Crystals that contain tin: mean nearest-neighbour distance and formation energy

In this exercise we work with 8 crystals that contain tin, whose mean nearest-neighbour distance and formation energy were computed at the PBEsol level in SIESTA 5.4.2. The mean atomic mass is not a calculated result: it follows directly from the formula.

```json
[
  {"crystal": "NiAuPdSn (P3m1)", "mean nearest-neighbour distance (Å)": 2.6165, "mean atomic mass (u)": 120.20, "formation energy (eV/atom)": 0.178},
  {"crystal": "Si3Ge4Sn8Pb (P3m1)", "mean nearest-neighbour distance (Å)": 2.6072, "mean atomic mass (u)": 95.73, "formation energy (eV/atom)": 0.172},
  {"crystal": "CuAgSn2 (P-3m1)", "mean nearest-neighbour distance (Å)": 2.6695, "mean atomic mass (u)": 102.21, "formation energy (eV/atom)": 0.035},
  {"crystal": "CuAgSn8 (C222)", "mean nearest-neighbour distance (Å)": 2.7946, "mean atomic mass (u)": 112.11, "formation energy (eV/atom)": 0.008},
  {"crystal": "Ga2CdSnAs4 (I-42m)", "mean nearest-neighbour distance (Å)": 2.5214, "mean atomic mass (u)": 83.78, "formation energy (eV/atom)": -0.188},
  {"crystal": "Nb3Sn (Pm-3n)", "mean nearest-neighbour distance (Å)": 2.7149, "mean atomic mass (u)": 99.36, "formation energy (eV/atom)": -0.194},
  {"crystal": "SnPb4Te5 (C2/m)", "mean nearest-neighbour distance (Å)": 3.1998, "mean atomic mass (u)": 158.55, "formation energy (eV/atom)": -0.381},
  {"crystal": "Ca2SnPBr3 (P4/mmm)", "mean nearest-neighbour distance (Å)": 2.9030, "mean atomic mass (u)": 67.08, "formation energy (eV/atom)": -1.577}
]
```

As a rule, though not without exceptions, a larger mean nearest-neighbour distance goes with a lower formation energy in this table. Compare NiAuPdSn with Ga2CdSnAs4. With 2.6165 Å against 2.5214 Å, NiAuPdSn has the larger mean nearest-neighbour distance, and still its formation energy is higher: 0.178 eV/atom against -0.188 eV/atom. Of all entries, SnPb4Te5 shows the largest mean nearest-neighbour distance (3.1998 Å), while Ga2CdSnAs4 shows the smallest (2.5214 Å).